# Calculated minimum direct gap, surface energy and mean nearest-neighbour distance of films with (010) faces

Using GPAW 26.7.0, the minimum direct gap, surface energy and mean nearest-neighbour distance were calculated at the PBEsol level for 17 films with (010) faces, and the values are summarised in the following table.

| crystal | crystal structure | film | minimum direct gap (eV) | surface energy (J/m²) | mean nearest-neighbour distance (Å) |
|---|---|---|---|---|---|
| Al3As2P(010) | Imm2 | 17.9 Å | 1.4 | 0.8 | 2.398 |
| TiSiO4(010) | Cmmm | 9.4 Å | 0.6 | 1.3 | 1.826 |
| HfO2(010) | P2_1/c | 5.2 Å | 2.0 | 2.7 | 1.977 |
| GeSnTeSe(010) | Cm | 6.3 Å | 0.6 | 0.4 | 2.646 |
| AlBN2(010) | Pmc2_1 | 20.1 Å | 2.1 | 2.9 | 1.657 |
| RbYCdAs2(010) | Cmc2_1 | 15.0 Å | 0.4 | 0.9 | 2.816 |
| Ge3SnTe4(010) | Cm | 10.6 Å | 0.5 | 0.4 | 2.760 |
| AlInO3(010) | Cc | 12.1 Å | 2.2 | 1.3 | 1.813 |
| RbHfAgTe3(010) | P2_1/m | 8.3 Å | 1.2 | 0.3 | 2.856 |
| BaSnS2(010) | P2_1/c | 18.1 Å | 1.8 | 0.2 | 2.687 |
| MgZnO2(010) | Pmc2_1 | 11.2 Å | 1.7 | 1.3 | 1.932 |
| LiC(010) | Immm | 9.6 Å | 2.9 | 0.9 | 1.708 |
| IrAs2(010) | P2_1/c | 6.1 Å | 0.6 | 1.5 | 2.405 |
| ZnBeTeS(010) | Cm | 3.9 Å | 3.2 | 0.3 | 2.174 |
| TiO2(010) | P2_1/c | 4.9 Å | 2.9 | 1.8 | 1.807 |
| ZrO2(010) | P2_1/c | 10.4 Å | 2.1 | 2.5 | 2.027 |
| NaNO2(010) | Imm2 | 13.6 Å | 2.0 | 0.3 | 1.545 |

A larger mean nearest-neighbour distance is, on the whole, accompanied by a smaller minimum direct gap. ZnBeTeS(010) and NaNO2(010) depart from this pattern: with 2.174 Å against 1.545 Å, ZnBeTeS(010) has the larger mean nearest-neighbour distance, yet its minimum direct gap of 3.2 eV is larger than the 2.0 eV found for NaNO2(010). A similar mean nearest-neighbour distance does not imply a similar minimum direct gap: TiSiO4(010) and TiO2(010), at 1.826 Å and 1.807 Å, have minimum direct gaps of 0.6 eV and 2.9 eV respectively.